This table contains 10 crystals with the rock-salt structure. For each, the lattice parameter a, maximum zone-centre phonon frequency without LO shift and Fermi velocity were calculated with rev-vdW-DF2 in VASP.

| crystal | a (Å) | max. phonon at Γ, no LO shift (cm⁻¹) | mean Fermi velocity (×10⁵ m/s) |
|---|---|---|---|
| TiN | 4.230 | 525.3 | 7.00 |
| NbN | 4.404 | 399.2 | 8.36 |
| TaC | 4.466 | 550.1 | 9.45 |
| HfN | 4.515 | 502.3 | 10.73 |
| ZrN | 4.579 | 493.6 | 10.05 |
| TaB | 4.586 | 587.5 | 6.21 |
| ZrC | 4.696 | 429.7 | 5.60 |
| TaSi | 5.135 | 360.4 | 6.46 |
| ZrS | 5.209 | 252.9 | 8.00 |
| CdTe | 6.082 | 79.3 | 5.59 |

As a tendency, the crystals with the larger lattice parameters a have the lower maximum zone-centre phonon frequencies without LO shift. Compared with NbN, TaB has a larger lattice parameter a (4.586 Å against 4.404 Å) but a maximum zone-centre phonon frequency without LO shift that is higher (587.5 cm⁻¹ against 399.2 cm⁻¹). This pair runs against the tendency.

For the 4 crystals that contain nitrogen, the mean lattice parameter a is 4.432 Å. The remaining entries average 5.029 Å. Along TiN 4.230 Å, ZrN 4.579 Å, HfN 4.515 Å, where only one element changes down its group, the lattice parameter a shows no steady trend. The lattice parameter a ranges from 4.230 Å for TiN to 6.082 Å for CdTe.